Calculated mean nearest-neighbour distance and density of crystals that contain phosphorus

Each row gives the calculated mean nearest-neighbour distance and density of one of 18 crystals that contain phosphorus (PBE+D3(BJ), SIESTA).

```
crystal           mean nearest-neighbour distance (Å)  density (g/cm³)
KPb2PCl2 (P-6m2)                                3.015            5.332
In2SbP (P-4m2)                                  2.661            5.224
AlIn3As3P (P3m1)                                2.542            4.898
GaIn3As2P2 (Pm)                                 2.526            4.971
Ga2SbP (P-4m2)                                  2.478            4.926
AlIn2P3 (I-4m2)                                 2.470            4.042
GaInP2 (P3m1)                                   2.440            4.397
AlInP2 (P-4m2)                                  2.426            3.680
Ga4AsP3 (P-43m)                                 2.390            4.374
Ga8As3P5 (Pm)                                   2.389            4.509
Al8As3P5 (Pm)                                   2.387            2.880
Ga8SbP7 (Cm)                                    2.386            4.321
Al8SbP7 (Cm)                                    2.384            2.683
GaAlP2 (P-4m2)                                  2.369            3.207
GaAlP2 (P3m1)                                   2.368            3.210
AlGa3P4 (P-43m)                                 2.366            3.643
MgSiP2 (Pna2_1)                                 2.313            2.283
SiP2O7 (P2_1/c)                                 1.564            3.484
```

Broadly, mean nearest-neighbour distance and density rise together, so a larger mean nearest-neighbour distance usually means a higher density. The trend fails for AlIn2P3 against Ga8As3P5. With the larger mean nearest-neighbour distance (2.470 Å against 2.389 Å), AlIn2P3 has the lower density (4.042 g/cm³ against 4.509 g/cm³).

A further exception concerns Al8As3P5 and AlGa3P4. Although the mean nearest-neighbour distance of Al8As3P5 is larger (2.387 Å against 2.366 Å), its density is lower (2.880 g/cm³ against 3.643 g/cm³). Similar in mean nearest-neighbour distance, at 2.387 Å and 2.386 Å, Al8As3P5 and Ga8SbP7 differ clearly in density, at 2.880 g/cm³ and 4.321 g/cm³. The highest density belongs to KPb2PCl2 (5.332 g/cm³), the lowest to MgSiP2 (2.283 g/cm³).